# Computed values: maximum gap near the Fermi level, change in volume per atom and distance to the site's neighbours of point defects in crystals that contain arsenic

Here we look at 9 point defects in crystals that contain arsenic. For each one, the table gives the maximum gap near the Fermi level, change in volume per atom and distance to the site's neighbours as calculated with LDA using the unnamed code.

| crystal | crystal structure | defect | max. gap near the Fermi level (eV) | change in volume (%) | mean distance to neighbours (Å) |
|---|---|---|---|---|---|
| GaAlAs2 | Cm | Sn-doped, cell of 24 atoms | 0.6 | 2.75 | 2.62 |
| AlGaInAs3 | Cm | Sn-doped, cell of 36 atoms | 0.4 | 1.88 | 2.62 |
| GaAs | wurtzite | Sn-doped, cell of 48 atoms | 0.4 | 1.67 | 2.61 |
| InAs | zinc blende | Se-doped, cell of 32 atoms | 0.4 | 0.73 | 2.64 |
| PdAsP | Cc | 8.33% Ag | 0.3 | 0.65 | 2.45 |
| PdAs2 | C2/c | Au-doped, cell of 54 atoms | 0.3 | 0.37 | 2.48 |
| Al2AsP | P3m1 | Se-doped, cell of 48 atoms | 0.9 | 0.18 | 2.51 |
| Al2Ga2As3P | R3m | Zn-doped, cell of 32 atoms | 1.0 | −0.28 | 2.38 |
| Ga2AsP | R3m | Si-doped, cell of 32 atoms | 0.8 | −0.29 | 2.35 |

Among these crystals, Se-doped InAs has the largest distance to the site's neighbours (2.64 Å). The smallest value, 2.35 Å, is found for Si-doped Ga2AsP. Next, compare change in volume per atom and distance to the site's neighbours. In this table, a larger change in volume per atom usually goes along with a larger distance to the site's neighbours. Not every pair follows it. Compare PdAsP with 8.33% Ag and Se-doped Al2AsP: the change in volume per atom of PdAsP with 8.33% Ag is 0.65 %, that of Se-doped Al2AsP is 0.18 %, but for the distance to the site's neighbours we find 2.45 Å for PdAsP with 8.33% Ag and 2.51 Å for Se-doped Al2AsP, so the distance to the site's neighbours of PdAsP with 8.33% Ag is smaller. The 4 crystals that contain phosphorus have a mean distance to the site's neighbours of 2.42 Å. For the others, the mean is 2.59 Å.